## Silicon-doped crystals: substitution energy and change in volume per atom

I ran 8 silicon-doped crystals through UPET at the PET-OMat-S level. The table gives their substitution energy and change in volume per atom.

\begin{tabular}{lrrrr}
\hline
crystal & crystal structure & defect & substitution energy (eV) & change in volume (\%) \\
\hline
CeCu2Ge2 & I4/mmm & Si-doped, cell of 25 atoms & -0.2 & -0.750 \\
BaGa2H2 & P-3m1 & Si-doped, cell of 30 atoms & 0.3 & -0.739 \\
NaLiGaH2 & I4mm & Si-doped, cell of 25 atoms & 0.5 & -0.702 \\
Ag & fcc & Si-doped, cell of 27 atoms & 0.6 & -0.798 \\
GaSb & R3m & Si-doped, −1.5\% biaxial strain in the (111) plane, cell of 32 atoms & 1.0 & 0.070 \\
Ga2InAs2P & P3m1 & Si-doped, cell of 24 atoms & 1.1 & -0.215 \\
GaAl3N4 & Pm & Si-doped, cell of 32 atoms & 1.2 & -1.083 \\
AlCuS2 & I-42d & Si-doped, cell of 32 atoms & 2.4 & -0.661 \\
\hline
\end{tabular}

The substitution energy ranges from -0.2 eV for Si-doped CeCu2Ge2 to 2.4 eV for Si-doped AlCuS2. Change in volume per atom and substitution energy don't seem related here. Neither one tells you much about the other.

The defect energies assume neutral defects. Atoms are exchanged with the pure elements.